**Maximum gap near the Fermi level, distance to the site's neighbours and change in volume per atom of point defects in crystals that contain sulfur**

Here are the calculated maximum gap near the Fermi level, distance to the site's neighbours and change in volume per atom of 15 point defects in crystals that contain sulfur. Method: HSE06, run in the unnamed code.

```
crystal     crystal structure                      defect  max. gap near the Fermi level (eV)  mean distance to neighbours (Å)  change in volume (%)
BeCd3S4                 P-43m  Se-doped, cell of 32 atoms                                 2.6                             2.29                  0.88
Pb7Se2S5                  P-1  Bi-doped, cell of 28 atoms                                 0.8                             2.90                 -0.15
ZnHg3Se2S2               Pmm2   P-doped, cell of 32 atoms                                 0.4                             2.45                 -0.17
PtS                  P4_2/mmc  Pd-doped, cell of 32 atoms                                 1.5                             2.33                  0.07
Ag2GeS3                Cmc2_1  Sn-doped, cell of 36 atoms                                 1.6                             2.41                  1.58
AlAgS2                   P3m1                    5.56% Ge                                 1.3                             2.50                  0.36
GeS2                     Fdd2  Se-doped, cell of 36 atoms                                 3.4                             2.35                  0.46
AgGaS2                  I-42d                      10% In                                 2.1                             2.46                  1.32
Cu2ZnSnS4                 I-4  Pb-doped, cell of 32 atoms                                 1.1                             2.76                  3.97
In2S3                    R-3c  Ge-doped, cell of 30 atoms                                 0.2                             2.74                  4.07
PbS                 rock salt                     3.7% Mg                                 1.0                             2.74                 -1.20
CuInS2                  I-42d                      10% Ga                                 1.4                             2.31                 -1.22
HgS               zinc blende                    12.5% Pb                                 0.2                             2.78                  4.78
Cu2AgPS4               Pmn2_1  Au-doped, cell of 32 atoms                                 2.6                             2.65                  1.98
ZnS                  wurtzite                      25% Te                                 1.2                             2.58                 10.59
```

Where the maximum gap near the Fermi level is larger, the distance to the site's neighbours is usually smaller. Au-doped Cu2AgPS4 is an exception. Its maximum gap near the Fermi level is larger than that of CuInS2 with 10% Ga (2.6 eV against 1.4 eV), but its distance to the site's neighbours is larger (2.65 Å against 2.31 Å). The distance to the site's neighbours is largest for Bi-doped Pb7Se2S5, with 2.90 Å, and smallest for Se-doped BeCd3S4, with 2.29 Å.